### Mean nearest-neighbour distance and formation energy of crystals that contain iron: calculated values

Calculations were carried out with UPET at the PET-OMat-S level for 14 crystals that contain iron. The mean nearest-neighbour distance and formation energy obtained are listed below. Unlike the other quantities, the mean atomic mass follows from the composition alone and was not obtained from the calculations.

| crystal | structure | mean nearest-neighbour distance (Å) | mean atomic mass (u) | formation energy (eV/atom) |
|---|---|---|---|---|
| LaFe2AsN | Cmcm | 2.093 | 68 | -0.74 |
| Al3FeCo4 | Im-3m | 2.466 | 47 | -0.46 |
| GdGa2Fe | Cmmm | 2.608 | 88 | -0.41 |
| FeCoNi4B6 | Cm | 1.950 | 35 | -0.27 |
| MnFe3CoPt3 | P-4m2 | 2.610 | 108 | -0.16 |
| FePt | R-3m | 2.692 | 125 | -0.13 |
| MnFe2Ni8Pt | Pmm2 | 2.503 | 69 | -0.13 |
| Fe2NiPt | C2/m | 2.559 | 91 | -0.09 |
| MnFeNi9Pt | P4mm | 2.503 | 70 | -0.09 |
| FeCo | C2/m | 2.447 | 57 | -0.01 |
| FeNiRh2 | P-6m2 | 2.556 | 80 | 0.02 |
| FeCo3Pd2 | P3m1 | 2.519 | 74 | 0.06 |
| FeNi2C | Cc | 1.883 | 46 | 0.07 |
| CrInFeCu | P4mm | 2.586 | 72 | 0.37 |

Where the mean nearest-neighbour distance is larger, the mean atomic mass is mostly higher too. A departure from this tendency is seen for Al3FeCo4 and LaFe2AsN. Although the mean nearest-neighbour distance of Al3FeCo4 (2.466 Å) is larger than that of LaFe2AsN (2.093 Å), its mean atomic mass is lower, at 47 u against 68 u. The largest mean nearest-neighbour distance in the table is found for FePt (2.692 Å), and the smallest for FeNi2C (1.883 Å).